Listed here are 20 crystals that contain caesium with their effective electron mass and formation energy, all calculated with PBE+D3(BJ) using CP2K.

| crystal | structure | electron mass (mₑ) | formation energy (eV/atom) |
|---|---|---|---|
| Cs3I2Br | C2/m | 0.297 | −1.92 |
| CsRbCl2 | P4/mmm | 0.383 | −2.08 |
| Cs2ZnSeSO6 | R-3m | 0.538 | −1.39 |
| CsAsH2O4 | P2_1 | 0.589 | −1.32 |
| CsSbH2O4 | P2_1 | 0.642 | −1.18 |
| CsLuC2O6 | C2/c | 1.063 | −2.15 |
| CsBiO2 | R-3m | 0.317 | −1.26 |
| CsRbSr2Cl6 | Amm2 | 0.420 | −2.43 |
| Cs5KTe2H2 | I4/mmm | 0.410 | −0.72 |
| CsSrCl3 | Cmcm | 0.417 | −2.44 |
| CsIF2 | R-3m | 1.070 | −1.98 |
| Cs2Pb2BrCl5 | I4/mmm | 0.246 | −1.65 |
| Cs2Pb2I3Cl3 | P-4m2 | 0.360 | −1.44 |
| CsRbMg2Cl6 | P-6m2 | 0.383 | −2.09 |
| CsRbBr2 | P4/mmm | 0.332 | −1.97 |
| Cs2Pb2Br3Cl3 | Fmmm | 0.227 | −1.61 |
| Cs5RbBr6 | P-3m1 | 0.390 | −2.08 |
| CsRbI2 | P4/mmm | 0.312 | −1.79 |
| CsLuS2O8 | C2/m | 0.730 | −2.08 |
| Cs2LiAgCl4 | P4mm | 0.401 | −1.71 |

In this table the formation energy and the effective electron mass show no clear relation. Compare CsRbMg2Cl6 and CsLuS2O8: the formation energy differs little (−2.09 eV/atom against −2.08 eV/atom), while the effective electron mass differs markedly (0.383 mₑ against 0.730 mₑ).